# Point defects in crystals that contain manganese: maximum atomic spin moment, change in volume per atom, distance to the site's neighbours and density of states near the Fermi level

The table lists the maximum atomic spin moment, change in volume per atom, distance to the site's neighbours and density of states near the Fermi level of 14 point defects in crystals that contain manganese, all calculated with PBEsol in the unnamed plane-wave code.

```
crystal      crystal structure                                                                 defect  max. spin moment of an atom (μB)  change in volume (%)  mean distance to neighbours (Å)  DOS within 0.4 eV of the Fermi level (states/eV per atom)
Ba2Mn3As2O2              I-4m2                                             Te-doped, cell of 36 atoms                              3.41                   1.5                           2.6307                                                      0.419
Mn2SeS                    C2/m  Br-doped, +3.6% biaxial strain in the (11-20) plane, cell of 36 atoms                              3.90                   0.6                           2.7815                                                      0.589
Ba2MnFeO6               P4/mmm                                                                8.33% F                              2.83                   2.0                           2.1043                                                      0.306
MnRhSb            half-Heusler                                             In-doped, cell of 24 atoms                              3.71                   0.6                           2.6424                                                      0.676
Mn2CoNi9                P4/mmm                                             Mo-doped, cell of 48 atoms                              3.26                   0.5                           2.4911                                                      1.140
Mn2Fe3Ni7                 Fmmm                                                               14.3% Ag                              3.01                   6.2                           2.5908                                                      0.964
MnCo2Sn                Heusler                                             Bi-doped, cell of 32 atoms                              3.20                   1.0                           2.5881                                                      0.427
Mn2PtRuP2               Pmn2_1                                                                 25% Co                              2.95                  −0.9                           2.2860                                                      0.513
MnNiP                    P-62m                                                               11.1% Cu                              2.12                   0.4                           2.2731                                                      0.653
MnInPd2Rh2                  Pm                                                                 25% Au                              3.55                   1.5                           2.7686                                                      0.847
MnNi4Pd2Pt                P4mm                                             Ag-doped, cell of 32 atoms                              3.25                   0.4                           2.6500                                                      1.300
MnFe2Co4Ni5               Pmmm                                                                 25% Cu                              2.73                   1.0                           2.4910                                                      1.011
MnAl                    P4/mmm                                                                 10% Ga                              2.31                  −0.1                           2.6282                                                      0.587
Zr3Mn2Ga6                 Pmmn                                                               8.33% Ge                              2.02                  −0.1                           2.7224                                                      0.510
```

The density of states near the Fermi level spans from 0.306 states/eV per atom for Ba2MnFeO6 with 8.33% F to 1.300 states/eV per atom for Ag-doped MnNi4Pd2Pt. We find no clear link between the maximum atomic spin moment and the density of states near the Fermi level for this set of crystals. Mo-doped Mn2CoNi9 and Bi-doped MnCo2Sn nearly match in maximum atomic spin moment (3.26 μB and 3.20 μB). In density of states near the Fermi level they are clearly apart, with 1.140 states/eV per atom for Mo-doped Mn2CoNi9 and 0.427 states/eV per atom for Bi-doped MnCo2Sn.